Calculated band gaps of crystals that contain calcium

Calculations with GLLB-SC, performed in GPAW, provide the band gaps of the 10 crystals that contain calcium gathered in the following table. The crystal structures entering these calculations had been relaxed with PBE in a prior step. The mean atomic mass simply reflects the formula of each crystal and is not a calculated result.

```json
[
  {"crystal": "CaSn2PbO6", "structure": "P4/mmm", "mean atomic mass (u)": 58.07, "band gap (eV)": 3.4},
  {"crystal": "Ca4ZnO5", "structure": "I4/m", "mean atomic mass (u)": 30.57, "band gap (eV)": 5.4},
  {"crystal": "SrCaTi2O6", "structure": "P4mm", "mean atomic mass (u)": 31.94, "band gap (eV)": 3.9},
  {"crystal": "Ca3CdF8", "structure": "Pm-3m", "mean atomic mass (u)": 32.05, "band gap (eV)": 8.9},
  {"crystal": "CaPdCl6", "structure": "R-3", "mean atomic mass (u)": 44.90, "band gap (eV)": 2.3},
  {"crystal": "CaCd2As2", "structure": "P-3m1", "mean atomic mass (u)": 82.95, "band gap (eV)": 0.8},
  {"crystal": "CaBi2O4", "structure": "R3m", "mean atomic mass (u)": 74.58, "band gap (eV)": 3.2},
  {"crystal": "KCaCO3F", "structure": "P-6m2", "mean atomic mass (u)": 22.60, "band gap (eV)": 8.7},
  {"crystal": "CaTiO3", "structure": "P4mm", "mean atomic mass (u)": 27.19, "band gap (eV)": 4.4},
  {"crystal": "CaHCl", "structure": "P6_3/mmc", "mean atomic mass (u)": 25.51, "band gap (eV)": 7.0}
]
```

Among these crystals, Ca3CdF8 has the largest band gap, at 8.9 eV, while CaCd2As2 has the smallest, at 0.8 eV. On the whole, the mean atomic mass is lower where the band gap is larger, although the trend is not strict. Not every pair follows this pattern. Although Ca3CdF8 has a larger band gap than CaTiO3, 8.9 eV versus 4.4 eV, its mean atomic mass of 32.05 u is higher than that of CaTiO3, which is 27.19 u.